# Results on birefringence and Grüneisen parameter for crystals of space group P4/mmm

The following table gives calculated values for 6 crystals of space group P4/mmm. The birefringence and Grüneisen parameter were computed with PBEsol, and all runs were performed with VASP 6.6.1.

```json
[
  {"crystal": "MgZnO2", "birefringence, extraordinary less ordinary index": 0.002, "Grüneisen parameter at 300 K": 1.80},
  {"crystal": "NaAgCl2", "birefringence, extraordinary less ordinary index": 0.007, "Grüneisen parameter at 300 K": 2.25},
  {"crystal": "CsRbCl2", "birefringence, extraordinary less ordinary index": 0.000, "Grüneisen parameter at 300 K": 1.68},
  {"crystal": "K2BrCl", "birefringence, extraordinary less ordinary index": -0.003, "Grüneisen parameter at 300 K": 1.66},
  {"crystal": "Mg2SeS", "birefringence, extraordinary less ordinary index": -0.005, "Grüneisen parameter at 300 K": 1.78},
  {"crystal": "CsRbF2", "birefringence, extraordinary less ordinary index": 0.009, "Grüneisen parameter at 300 K": 1.84}
]
```

Of the crystals in the table, CsRbF2 has the highest birefringence, at 0.009, and Mg2SeS the lowest, at -0.005. A larger Grüneisen parameter is, for the most part, accompanied by a higher birefringence. One departure from the trend concerns NaAgCl2 and CsRbF2. With a Grüneisen parameter of 2.25, NaAgCl2 lies above CsRbF2 at 1.84, but its birefringence, 0.007, is lower than that of CsRbF2, 0.009. MgZnO2 and Mg2SeS have nearly the same Grüneisen parameter (1.80 and 1.78) but clearly different values of birefringence (0.002 and -0.005).